Density and volume per atom for a set of crystals of space group Fm-3m that contain sulfur

For 10 crystals of space group Fm-3m that contain sulfur, we calculated density and volume per atom with MACE-MPA-0, using MACE. The results are given in the following table. Only the mean atomic mass is not a calculated quantity here. It is fixed by the formula.

```
crystal,mean atomic mass (u),density (g/cm³),volume per atom (Å³)
Ba2TaBiS6,86,5.2,27.571
ScTaPb2S6,83,5.9,23.372
La2TiPtS6,71,5.5,21.507
Ba2AlOsS6,68,5.2,21.981
ScPb2PS6,68,5.3,21.533
La2FeSnS6,64,4.9,21.846
Ba2ScNbS6,60,4.1,24.555
La2TiNiS6,58,4.7,20.277
Ba2ZnSO6,47,6.2,12.519
Co9S8,46,5.5,13.864
```

Among these crystals, Ba2TaBiS6 has the largest volume per atom (27.571 Å³), while Ba2ZnSO6 has the smallest (12.519 Å³). The volume per atom and the mean atomic mass tend to rise together: a larger volume per atom usually comes with a higher mean atomic mass. Against this trend, Ba2ScNbS6 has a larger volume per atom than La2TiPtS6 (24.555 Å³ versus 21.507 Å³), and still the mean atomic mass of Ba2ScNbS6 is lower: 60 u against 71 u. These calculations say nothing about whether all of the crystals can be made, and some of them have so far been described only on paper.